For 10 crystals of space group P3m1, the elastic constant C33 and Young's modulus given here were calculated with PET-OMAD-S, using UPET 0.3.1.

```
crystal       C33 (GPa)  Young's modulus (GPa)
ZrWC              375.0                  204.4
AlGa3In2N6        323.1                  198.0
ZrTa3Al2C2        300.1                  270.9
Ga5InAs6          134.2                   85.6
TaNb2WC2          391.7                  227.8
Cd4TeSe2S          83.4                   40.9
HgCdTe2            66.2                   31.9
Ga6PN5            313.7                  202.6
PdPtSbAs          199.7                   51.1
Mg2Zn3CdSe5S      103.7                   49.0
```

- The highest elastic constant C33 in the table belongs to TaNb2WC2 (391.7 GPa), the lowest to HgCdTe2 (66.2 GPa).
- In general, a higher Young's modulus goes together with a higher elastic constant C33 in this set, although the relation is not strict.
- ZrTa3Al2C2 and ZrWC illustrate that the relation is not strict: ZrTa3Al2C2 has the higher Young's modulus of the two (270.9 GPa against 204.4 GPa), yet the lower elastic constant C33 (300.1 GPa against 375.0 GPa).
- Averaged over the 3 crystals that contain cadmium, the elastic constant C33 is 84.4 GPa. For the others it is 291.1 GPa.